The following table gives calculated elastic constant C11 and longitudinal speed of sound for 9 crystals that contain indium. The calculations used r2SCAN as implemented in VASP 6.6.1. Such calculations leave open whether each of these crystals can be synthesized. Some of them have been described only theoretically.

| crystal | C11 (GPa) | longitudinal speed of sound (km/s) |
|---|---|---|
| In2CdTe4 (I-4) | 35.89 | 2.82 |
| In2BiSb (P-4m2) | 68.29 | 3.20 |
| InSbTe2 (R-3m) | 70.53 | 3.24 |
| In2CuBiSe2 (I-4m2) | 82.93 | 3.42 |
| LaIn (CsCl type) | 64.49 | 3.48 |
| In3AuP2Te2 (P-4m2) | 90.24 | 3.78 |
| InBSbN (P3m1) | 179.41 | 5.12 |
| Al2InAs3 (P3m1) | 127.22 | 5.23 |
| YSc2InN4 (R-3m) | 377.36 | 7.86 |

YSc2InN4 shows the highest longitudinal speed of sound in the table (7.86 km/s), while In2CdTe4 shows the lowest longitudinal speed of sound (2.82 km/s). In most pairs of crystals, the one whose longitudinal speed of sound is higher also has the higher elastic constant C11. One departure from the trend concerns LaIn and InSbTe2. The longitudinal speed of sound is 3.48 km/s for LaIn and 3.24 km/s for InSbTe2, while the elastic constant C11 is 64.49 GPa and 70.53 GPa respectively, so the elastic constant C11 of LaIn is lower. Averaged over the 3 crystals that contain tellurium, the longitudinal speed of sound is 3.28 km/s, compared with 4.72 km/s for the remaining entries.